Below are calculated values of the transverse speed of sound and Young's modulus for 17 crystals that contain sulfur, obtained with PBEsol in the unnamed plane-wave code.

```
crystal,transverse speed of sound (km/s),Young's modulus (GPa)
InS (Pnnm),1.974,51
Ca6Ge2SO (C2/m),2.797,62
Sn2TeS3 (R-3m),1.982,50
Cd6SeS5 (P31m),1.837,46
Mg2ZnHgTe3S (Cm),1.737,42
NaInS2 (R-3m),2.761,77
ScNbS4 (I-4),1.387,14
ZnGa2CdCu2S6 (P1),2.644,84
HfSF2 (P4/mmm),3.066,123
Zn3Hg3Se2S4 (P3m1),1.813,57
Hg3Te2S (P3m1),1.309,37
Sn3PbSe3S (P4/mmm),2.152,78
La2TaNbS8 (C2),2.397,75
In4Se5S (P1),1.563,33
BaCu2S2 (I4/mmm),2.424,91
Zn6Te2Se3S (P1),2.341,84
ZnHgSeS (Pmm2),1.789,57
```

Across the table, the transverse speed of sound ranges from 1.309 km/s for Hg3Te2S to 3.066 km/s for HfSF2. As a rule, though not in every case, the crystals with a higher transverse speed of sound are also those with a higher Young's modulus. Ca6Ge2SO and Zn6Te2Se3S go against this tendency: with a transverse speed of sound of 2.797 km/s, Ca6Ge2SO exceeds Zn6Te2Se3S (2.341 km/s) in this respect, yet its Young's modulus, 62 GPa, is lower than that of Zn6Te2Se3S, 84 GPa. Sn2TeS3 likewise breaks the pattern when set beside Zn3Hg3Se2S4. With 1.982 km/s, its transverse speed of sound is higher than the 1.813 km/s of Zn3Hg3Se2S4, but its Young's modulus (50 GPa) is lower than that of Zn3Hg3Se2S4 (57 GPa). Averaged over the 4 crystals that contain mercury, the transverse speed of sound is 1.662 km/s, whereas the remaining crystals average 2.256 km/s.